Calculations with PBE in SIESTA give the net spin moment per atom, density and mean nearest-neighbour distance shown here. The set holds 6 crystals of space group P4/mmm. Unlike the other values, the mean atomic mass is not computed. It is read off the formula.

```
crystal	net moment per atom (μB)	density (g/cm³)	mean atomic mass (u)	mean nearest-neighbour distance (Å)
MnFePd2	1.9	9.24	80.91	2.70
Co9Ni2Pt	1.4	10.25	70.24	2.49
Fe4Co3Ni	2.2	8.18	57.36	2.47
Ba3Ti2TaO9	0.0	6.86	55.51	2.17
CdCoO2	0.8	7.09	50.84	2.26
KCoF3	0.0	3.71	31.01	2.22
```

Mean nearest-neighbour distance and net spin moment per atom tend to move together. Where the mean nearest-neighbour distance is larger, the net spin moment per atom is mostly larger. MnFePd2 goes against this. Its mean nearest-neighbour distance is larger than that of Fe4Co3Ni, 2.70 Å against 2.47 Å. Yet its net spin moment per atom is smaller: 1.9 μB against 2.2 μB. Expect slightly too low densities here. PBE usually gives volumes a little larger than measured.